Crystals that contain gold and their density and mean nearest-neighbour distance

For 15 crystals that contain gold, the density and mean nearest-neighbour distance were obtained from PBEsol calculations carried out with GPAW 26.7.0, and the results are collected in the following table.

| crystal | density (g/cm³) | mean nearest-neighbour distance (Å) |
|---|---|---|
| NiAu (R-3m) | 15.00 | 2.6540 |
| Au2C (P4_2/mnm) | 14.78 | 2.1294 |
| CdAu (R-3m) | 14.04 | 2.9014 |
| NbAu (P4/nmm) | 13.83 | 2.8217 |
| CuAu2Sn (P2_1/m) | 13.81 | 2.7083 |
| Ti2AuPt (P4/mmm) | 12.93 | 2.7695 |
| Au2PbO4 (I4_1/a) | 11.07 | 2.1120 |
| In4CuAu3 (P2/m) | 11.00 | 2.7150 |
| CuAu2Sn3 (P-6m2) | 10.67 | 2.7004 |
| La2AgAuSb4 (P-4m2) | 8.76 | 3.0034 |
| TaAu3Te2Se2 (Cmm2) | 8.61 | 2.5718 |
| Li4InAu2Sn (R3m) | 8.12 | 2.7849 |
| BaInAuAs2 (P3m1) | 7.34 | 2.7707 |
| AuSbSe2 (P3m1) | 6.94 | 2.5829 |
| Rb2GaAuBr6 (Fm-3m) | 5.07 | 2.8378 |

The density is highest for NiAu, with 15.00 g/cm³, and lowest for Rb2GaAuBr6, with 5.07 g/cm³. In these data the density shows no consistent dependence on the mean nearest-neighbour distance.